### Mean nearest-neighbour distance, density of states near the Fermi level, formation energy and density for a set of crystals that contain indium

This table holds the mean nearest-neighbour distance, density of states near the Fermi level, formation energy and density that I calculated for 12 crystals that contain indium. The calculations were done with WC in SIESTA.

| crystal | structure | mean nearest-neighbour distance (Å) | DOS within 0.2 eV of the Fermi level (states/eV per atom) | formation energy (eV/atom) | density (g/cm³) |
|---|---|---|---|---|---|
| In2NiAuPd2 | P3m1 | 2.6938 | 0.4 | -0.32 | 11.940 |
| Al3In | Cmmm | 2.9607 | 0.4 | 0.14 | 4.330 |
| InNi2AgSb | P3m1 | 2.6018 | 0.4 | -0.06 | 9.038 |
| InNi2CuSb | P3m1 | 2.5272 | 0.4 | -0.05 | 8.770 |
| InCuSn2 | P-3m1 | 2.7532 | 0.4 | 0.04 | 7.343 |
| InAuSn2 | P-3m1 | 2.8803 | 0.4 | -0.05 | 8.761 |
| Ti2InC | P6_3/mmc | 2.3386 | 0.3 | -0.78 | 6.227 |
| In2NiAg2Au | P3m1 | 2.7261 | 0.3 | -0.02 | 11.205 |
| In3Ag2Au | Amm2 | 2.9178 | 0.3 | -0.02 | 10.377 |
| Zr2InC | P6_3/mmc | 2.5072 | 0.3 | -0.81 | 7.108 |
| AgInTe2 | R3m | 2.7663 | 0.2 | -0.13 | 5.826 |
| GaIn3Bi4 | P-43m | 2.8361 | 0.1 | 0.06 | 7.029 |

On the whole, a larger mean nearest-neighbour distance goes with a higher formation energy in this table. This does not hold for InAuSn2 and InCuSn2. Although InAuSn2 has the larger mean nearest-neighbour distance (2.8803 Å against 2.7532 Å), its formation energy of -0.05 eV/atom is lower than that of InCuSn2, 0.04 eV/atom. The largest mean nearest-neighbour distance in the table belongs to Al3In (2.9607 Å), the smallest to Ti2InC (2.3386 Å). The mean nearest-neighbour distance hardly separates InNi2CuSb from Zr2InC (2.5272 Å against 2.5072 Å). The formation energy, however, does: -0.05 eV/atom for InNi2CuSb, -0.81 eV/atom for Zr2InC. These calculations do not show whether all of these crystals can be made, and some of them exist only on paper.